Listed below are the calculated estimated Vickers hardness and bulk modulus of 20 crystals of three elements. The calculations were done with PET-OMat-S in UPET.

| crystal | estimated Vickers hardness (GPa) | bulk modulus (GPa) |
|---|---|---|
| Ga5In3Sb8 (I-4m2) | 3.37 | 39.8 |
| AlGa5Sb6 (R3) | 4.15 | 44.3 |
| In5As3P2 (Imm2) | 4.28 | 51.8 |
| GeSn2C (P6_3mc) | 4.39 | 62.4 |
| AlGa4Sb5 (Imm2) | 4.48 | 46.5 |
| Ga5SbAs4 (R3m) | 5.37 | 55.4 |
| Ga2InP3 (Imm2) | 6.11 | 69.4 |
| Al7As6P (R3m) | 6.17 | 69.2 |
| Al2AsP (Pm) | 6.45 | 73.9 |
| Al3AsP2 (Imm2) | 6.65 | 77.0 |
| Ga5AsP4 (R3m) | 7.12 | 72.1 |
| Al4GaP5 (R3m) | 7.25 | 80.7 |
| GaB3Sb4 (Amm2) | 7.35 | 75.0 |
| SiGe3C (R3m) | 7.91 | 81.3 |
| Si10GeC (Cm) | 8.60 | 90.4 |
| AlIn5N6 (P31m) | 9.53 | 130.6 |
| Al3PN2 (Cmc2_1) | 13.98 | 141.7 |
| GaB4P5 (Cm) | 16.36 | 128.3 |
| SiGe5C6 (P31m) | 22.23 | 166.9 |
| Si5SnC6 (Cm) | 23.57 | 187.7 |

In most cases, a higher estimated Vickers hardness goes together with a higher bulk modulus. A comparison of AlGa4Sb5 with In5As3P2 runs against this tendency: AlGa4Sb5 has a higher estimated Vickers hardness (4.48 GPa against 4.28 GPa), and yet its bulk modulus, 46.5 GPa, is lower than the 51.8 GPa of In5As3P2. Among the crystals in the table, Si5SnC6 has the highest estimated Vickers hardness (23.57 GPa) and Ga5In3Sb8 has the lowest estimated Vickers hardness (3.37 GPa).